# Crystals of space group Cm that contain nitrogen: band gaps

For 7 crystals of space group Cm that contain nitrogen, I give the band gaps below. These are calculated values, obtained with LDA as implemented in GPAW. I used structures that had already been relaxed with PBEsol. Unlike the other columns, the mean atomic mass follows from the formula alone.

| crystal | band gap (eV) | mean atomic mass (u) |
|---|---|---|
| GaSb2N3 | 0.7 | 59 |
| Al3Ga4Sb3N4 | 0.0 | 56 |
| AlGa3In2N6 | 0.7 | 46 |
| Al2GaAsN2 | 0.0 | 38 |
| Ga3B3As2N4 | 1.6 | 37 |
| GaAlN2 | 3.0 | 31 |
| ScAl4InN6 | 2.5 | 29 |

I see a tendency for a higher mean atomic mass to go with a smaller band gap. It is not without exceptions. I note an exception in GaSb2N3 and Al2GaAsN2. The mean atomic mass is 59 u for GaSb2N3 and 38 u for Al2GaAsN2, and the band gap is 0.7 eV and 0.0 eV, so the band gap of GaSb2N3 is larger.

I expect these band gaps to be smaller than measured ones, as is usual with LDA. These calculations do not show whether every one of these crystals can be made, and some exist only on paper.